Maximum atomic spin moment and density of states near the Fermi level in a set of crystals that contain oxygen

Calculations with LDA+U, run in GPAW, provide the maximum atomic spin moment and density of states near the Fermi level of the 9 crystals that contain oxygen listed below. The underlying structures are those obtained from an earlier relaxation with r2SCAN. Mean atomic masses are fixed by the chemical formula and therefore require no calculation.

```json
[
  {"crystal": "FeRuBi2O6", "structure": "R3", "max. spin moment of an atom (μB)": 4.0, "mean atomic mass (u)": 67.09, "DOS within 0.2 eV of the Fermi level (states/eV per atom)": 0.67},
  {"crystal": "Ba2TaFeO6", "structure": "P4/mmm", "max. spin moment of an atom (μB)": 4.2, "mean atomic mass (u)": 60.74, "DOS within 0.2 eV of the Fermi level (states/eV per atom)": 0.04},
  {"crystal": "BaCuO2", "structure": "Pmma", "max. spin moment of an atom (μB)": 0.5, "mean atomic mass (u)": 58.22, "DOS within 0.2 eV of the Fermi level (states/eV per atom)": 0.18},
  {"crystal": "Sr2FeBiO6", "structure": "P4/mmm", "max. spin moment of an atom (μB)": 4.1, "mean atomic mass (u)": 53.61, "DOS within 0.2 eV of the Fermi level (states/eV per atom)": 0.09},
  {"crystal": "Sr2CrPbO6", "structure": "Fm-3m", "max. spin moment of an atom (μB)": 2.4, "mean atomic mass (u)": 53.04, "DOS within 0.2 eV of the Fermi level (states/eV per atom)": 0.59},
  {"crystal": "CuSnO3", "structure": "R-3", "max. spin moment of an atom (μB)": 0.6, "mean atomic mass (u)": 46.05, "DOS within 0.2 eV of the Fermi level (states/eV per atom)": 0.54},
  {"crystal": "Sr2CrSnO6", "structure": "Fm-3m", "max. spin moment of an atom (μB)": 2.4, "mean atomic mass (u)": 44.19, "DOS within 0.2 eV of the Fermi level (states/eV per atom)": 0.58},
  {"crystal": "NbVO4", "structure": "I-4m2", "max. spin moment of an atom (μB)": 1.8, "mean atomic mass (u)": 34.64, "DOS within 0.2 eV of the Fermi level (states/eV per atom)": 0.05},
  {"crystal": "MnHO2", "structure": "Cmcm", "max. spin moment of an atom (μB)": 3.9, "mean atomic mass (u)": 21.99, "DOS within 0.2 eV of the Fermi level (states/eV per atom)": 0.25}
]
```

The values of the maximum atomic spin moment and the density of states near the Fermi level vary independently of each other in this table, as far as can be seen. Among the crystals in the table, FeRuBi2O6 has the highest density of states near the Fermi level, at 0.67 states/eV per atom, while Ba2TaFeO6 has the lowest, at 0.04 states/eV per atom.